We calculate the electron affinity, surface energy and ionisation energy of 10 films with (11-20) faces that contain antimony with PBEsol, using GPAW, and collect the results in the table below.

```
crystal	crystal structure	film	electron affinity (eV)	surface energy (J/m²)	ionisation energy (eV)
AlBSbAs(11-20)	P3m1	5.6 Å	4.063	0.1	4.199
NaSbTe2(11-20)	R-3m	8.7 Å	3.741	0.3	4.600
AlIn2Sb2N(11-20)	P3m1	6.2 Å	4.649	0.3	4.790
MgSnSb2(11-20)	R3m	9.3 Å	4.511	0.4	4.822
GaIn2Sb3(11-20)	P3m1	9.0 Å	3.953	0.4	4.610
Ga3Sb2P(11-20)	P3m1	4.2 Å	3.643	0.5	4.963
Al2GaSb3(11-20)	P3m1	4.4 Å	3.781	0.5	5.062
Al2SbP(11-20)	P3m1	12.3 Å	4.040	0.5	4.846
AlGaSbP(11-20)	R3m	4.1 Å	3.552	0.6	5.240
CaSb2O6(11-20)	P-31m	7.9 Å	5.453	1.4	7.171
```

Of all crystals listed, CaSb2O6(11-20) shows the highest ionisation energy, at 7.171 eV, while AlBSbAs(11-20) shows the lowest, at 4.199 eV. The data show a broad trend in which the ionisation energy is higher where the surface energy is higher. GaIn2Sb3(11-20) departs from this trend: its surface energy is higher than that of AlIn2Sb2N(11-20) (0.4 J/m² against 0.3 J/m²), yet its ionisation energy is lower (4.610 eV against 4.790 eV).